Crystals that contain germanium: calculated volume per atom and bulk modulus

I calculated volume per atom and bulk modulus for 13 crystals that contain germanium with SevenNet-l3i5, using SevenNet. The results are collected in the table below.

| crystal | volume per atom (Å³) | bulk modulus (GPa) |
|---|---|---|
| Si3Ge2SnN8 (C2) | 11.324 | 204.0 |
| NbSi4Ge6Sn (C222) | 23.578 | 66.3 |
| Si2Ge3C (I-4m2) | 18.465 | 90.5 |
| MgGe2O5 (Cmcm) | 11.062 | 158.8 |
| SiGeSn2 (R3m) | 28.119 | 56.0 |
| Nb3Co3Si2Ge (P-6) | 13.864 | 208.4 |
| AlCo4Ge (P-6m2) | 11.570 | 194.6 |
| Cu2AgGe (Pm) | 14.685 | 99.3 |
| LaAlGe (I4_1md) | 23.671 | 76.7 |
| PdIr3Si2Ge2 (Pm) | 15.241 | 153.1 |
| TaNb3In2Ge4Sb2 (I4mm) | 19.361 | 124.7 |
| HfGe2SnO8 (P2) | 10.990 | 191.6 |
| Ni6Ir2Si7Ge (Pm) | 12.989 | 178.9 |

On the whole, a larger volume per atom goes with a lower bulk modulus in this table. This does not hold for Nb3Co3Si2Ge and MgGe2O5. Although Nb3Co3Si2Ge has the larger volume per atom (13.864 Å³ against 11.062 Å³), its bulk modulus of 208.4 GPa is higher than that of MgGe2O5, 158.8 GPa. I find the highest bulk modulus for Nb3Co3Si2Ge (208.4 GPa) and the lowest for SiGeSn2 (56.0 GPa).